## Comparing band gaps across crystals of space group Amm2

The table gives calculated band gaps for 8 crystals of space group Amm2. The calculations were done in VASP at the TPSS level. For the crystal structures we relied on a previous relaxation done with rev-vdW-DF2. Only the mean atomic mass is not a calculated result here. It follows from the formula alone.

| crystal | mean atomic mass (u) | band gap (eV) |
|---|---|---|
| AlB5N6 | 13.76 | 3.2 |
| CoAgO4 | 38.47 | 0.0 |
| AgAu3O8 | 68.90 | 0.0 |
| InCuBrCl | 73.43 | 0.3 |
| AgAu3S8 | 79.61 | 0.0 |
| InAgBrCl | 84.51 | 1.2 |
| InAuBrCl | 106.79 | 0.0 |
| Tl2ICl | 142.78 | 1.7 |

We looked for a link between the band gap and the mean atomic mass, but in this table there is no clear one. In InCuBrCl 0.3 eV, InAgBrCl 1.2 eV, InAuBrCl 0.0 eV, only one element is replaced, each time by the one below it in the same group, yet the band gap shows no steady trend. One limitation is that calculations like this say nothing about whether each crystal can be made. Some are so far only on paper.